Calculated effective hole mass, energy above the bulk and band gap for single layers

This table covers 16 single layers. For each crystal it gives effective hole mass, energy above the bulk and band gap. The values come from PBE+D3(BJ) calculations run in VASP.

| crystal | hole mass (mₑ) | energy above the bulk (J/m²) | band gap (eV) |
|---|---|---|---|
| GaIn5Se5S | 3.3 | 0.297 | 1.659 |
| Ta2BiPS4O4 | 2.6 | 0.348 | 2.362 |
| VReTeS3 | 2.2 | 0.608 | 0.887 |
| HgSnSe2 | 0.8 | 0.460 | 1.310 |
| CuTe2Cl | 0.8 | 0.431 | 0.858 |
| ZnCd3Se4 | 0.7 | 0.461 | 2.049 |
| W2Se3S | 0.5 | 0.555 | 1.666 |
| SnSe2 | 0.4 | 0.360 | 0.759 |
| ZrHf2TiBr4N4 | 0.4 | 0.264 | 1.415 |
| GeSn3Se8 | 0.3 | 0.383 | 0.419 |
| As2Te3 | 0.3 | 0.564 | 0.648 |
| ZrHfS4 | 0.3 | 0.400 | 1.093 |
| Zr2Se3S3 | 0.2 | 0.405 | 0.466 |
| Hf4TiS10 | 0.2 | 0.418 | 0.644 |
| ZrHf4Se10 | 0.2 | 0.429 | 0.472 |
| ZrHfSe4 | 0.2 | 0.435 | 0.391 |

The highest energy above the bulk in the table is that of VReTeS3, 0.608 J/m². The lowest is that of ZrHf2TiBr4N4, 0.264 J/m². In this table, the band gap and the energy above the bulk show no clear relation. The band gap is almost equal for GaIn5Se5S (1.659 eV) and W2Se3S (1.666 eV). The energy above the bulk, however, is 0.297 J/m² for the first and 0.555 J/m² for the second. The mean energy above the bulk is 0.534 J/m² for the 3 crystals that contain tellurium and 0.401 J/m² for all others.